Computed distance to the site's neighbours and change in volume per atom of point defects in crystals that contain indium

This data set holds 12 point defects in crystals that contain indium with their distance to the site's neighbours and change in volume per atom, all calculated with PET-OMat-S using UPET.

| crystal | crystal structure | defect | mean distance to neighbours (Å) | change in volume (%) |
|---|---|---|---|---|
| GaInCu2O4 | P-3m1 | Si-doped, cell of 32 atoms | 1.8820 | -1.48 |
| VInO3 | R32 | 4.17% F | 2.1375 | 0.71 |
| AlGaIn2O6 | Cm | Cd-doped, cell of 30 atoms | 2.1471 | 0.74 |
| Y3Sc2InN6 | P3m1 | Hf-doped, cell of 36 atoms | 2.2545 | 0.04 |
| AlIn3P4 | R3m | Zn-doped, cell of 32 atoms | 2.4550 | 0.00 |
| GaInP2 | P-4m2 | Mg-doped, cell of 32 atoms | 2.5154 | -0.39 |
| In5Bi2P3 | I-4m2 | 10% Si | 2.5268 | -2.24 |
| AlIn2Sb3 | Cm | 25% Ti | 2.7475 | -2.33 |
| Ga2In3AsP4 | R3m | Te-doped, cell of 30 atoms | 2.8261 | 2.92 |
| In2Bi3Sb | P-6m2 | Ge-doped, cell of 24 atoms | 3.0379 | -1.09 |
| InSb | Cmcm | 8.33% Ga | 3.2545 | -1.47 |
| InBi | P4/nmm | 12.5% Ge | 3.4814 | 0.28 |

In this set, the change in volume per atom did not follow the distance to the site's neighbours in any clear way. Te-doped Ga2In3AsP4 came out with the largest change in volume per atom (2.92 %), while AlIn2Sb3 with 25% Ti had the smallest (-2.33 %).